Here are 9 sheets that contain tin with their minimum direct gap and electron affinity. The values come from PBE0@PBE calculations run in GPAW. All structures come from an earlier relaxation with PBE+D3(BJ).

```
crystal            form  minimum direct gap (eV)  electron affinity (eV)
Na2SnH6O6      2 layers                     6.21                   1.410
BaSnF4         2 layers                     5.07                   1.591
Mg2SnBr6       2 layers                     4.52                   2.863
SnO        single layer                     4.30                   2.337
SnS2           5 layers                     3.16                   4.666
SnPbO2         4 layers                     2.89                   2.216
PtSnSe2S2      2 layers                     2.39                   4.289
SnSe2          2 layers                     2.24                   4.830
HfSn2Se6       2 layers                     2.18                   5.082
```

HfSn2Se6 has the largest electron affinity in the table at 5.082 eV, and Na2SnH6O6 the smallest at 1.410 eV. Electron affinity and minimum direct gap tend to move in opposite directions here. The crystals with a larger electron affinity mostly show a smaller minimum direct gap. Mg2SnBr6 and SnPbO2 go against this. Mg2SnBr6 has the larger electron affinity of the two (2.863 eV against 2.216 eV), yet its minimum direct gap is larger: 4.52 eV against 2.89 eV.